Calculations with r2SCAN in GPAW 26.7.0 supplied the band gap, effective hole mass and effective electron mass shown below for 15 crystals of space group R3. Unlike the other columns, the mean atomic mass comes from the formula rather than from the calculations.

| crystal | band gap (eV) | hole mass (mₑ) | electron mass (mₑ) | mean atomic mass (u) |
|---|---|---|---|---|
| Lu2YScO6 | 4.668 | 1.3 | 0.55 | 58 |
| LaLuScAlO6 | 4.426 | 1.4 | 0.78 | 48 |
| Mg2TiSiO6 | 3.920 | 1.6 | 2.47 | 22 |
| MgHfCdGeO6 | 3.692 | 2.0 | 0.35 | 48 |
| ScInBi2O6 | 3.362 | 3.2 | 0.71 | 67 |
| CaCdSn2O6 | 2.517 | 2.2 | 0.28 | 49 |
| Al2SnPbO6 | 1.731 | 1.8 | 0.58 | 48 |
| Al2Se3 | 1.587 | 1.3 | 0.21 | 58 |
| AlIn3S6 | 1.491 | 0.7 | 0.13 | 56 |
| AlGaIn2S6 | 1.396 | 0.7 | 0.13 | 52 |
| ScIn5N6 | 0.893 | 0.4 | 0.13 | 59 |
| YTiAl2O6 | 0.791 | 6.9 | 3.87 | 29 |
| Ge7C5 | 0.688 | 0.3 | 0.33 | 47 |
| Zn2CdO3 | 0.620 | 0.4 | 0.13 | 49 |
| Ge7Te6Se | 0.616 | 0.2 | 0.20 | 97 |

Crystals with a larger effective electron mass tend to have a larger effective hole mass as well, although the relation is not strict. The tendency does not hold for LaLuScAlO6 and CaCdSn2O6. With an effective electron mass of 0.78 mₑ, LaLuScAlO6 exceeds CaCdSn2O6 (0.28 mₑ), while its effective hole mass of 1.4 mₑ is smaller than the 2.2 mₑ of CaCdSn2O6. At one end of the range stands YTiAl2O6, with an effective hole mass of 6.9 mₑ. At the other stands Ge7Te6Se, with 0.2 mₑ. Among the entries, 9 crystals contain oxygen. Their mean effective hole mass is 2.3 mₑ, while that of the others is 0.6 mₑ.